We used UPET with PET-MAD-S 1.6 to calculate the mean nearest-neighbour distance and density of 18 crystals of space group P3m1, and the table summarizes what came out. The mean atomic mass needs no calculation, as it follows from the formula alone.

```
crystal,mean nearest-neighbour distance (Å),density (g/cm³),mean atomic mass (u)
VW2CN2,2.14,12.933,76.44
ZrHfTaN3,2.23,11.854,82.11
InAu,2.77,11.183,155.89
SnPbC2,2.22,8.400,87.48
CdSnPbTe3,3.14,7.145,136.85
GaInBi2,2.80,7.092,150.63
ZnSiBi2,2.69,6.828,127.86
Ga2InN3,1.97,6.433,49.38
AlGePbH,2.12,6.427,76.95
Cd4Hg2Te3Se3,2.72,6.324,122.54
GaInBN3,1.78,6.037,39.56
Y2Nb2SeSN4,2.21,5.761,53.07
In2PN,2.27,5.623,68.66
Zn6BeHgS8,2.30,4.528,53.65
Zn5Cd3S8,2.38,4.414,57.54
AlGa2SbP2,2.41,4.208,58.36
Mg3ZnO4,1.97,3.544,25.29
Al6SbAs3P2,2.44,3.413,47.53
```

As a rule, though not in every case, the crystals with a higher density are also those with a higher mean atomic mass. VW2CN2 and GaInBi2 run against this tendency. Although the density of VW2CN2 is higher, 12.933 g/cm³ as against 7.092 g/cm³, its mean atomic mass (76.44 u) is lower than that of GaInBi2 (150.63 u). The lower density of GaInBi2 compared with VW2CN2 comes from its larger volume per atom, 35.268 Å³ against 9.815 Å³. Since density is mean atomic mass over volume per atom, this more than makes up for the heavier atoms of GaInBi2. Of all the crystals listed, VW2CN2 has the highest density (12.933 g/cm³) and Al6SbAs3P2 the lowest (3.413 g/cm³). The mean density is 4.415 g/cm³ among the 3 crystals that contain phosphorus and 7.260 g/cm³ among those that do not. A similar density, 6.433 g/cm³ for Ga2InN3 and 6.324 g/cm³ for Cd4Hg2Te3Se3, does not mean a similar mean atomic mass here: the values are 49.38 u and 122.54 u. Calculations of this kind leave open whether every crystal here can be made, and some of them exist only on paper.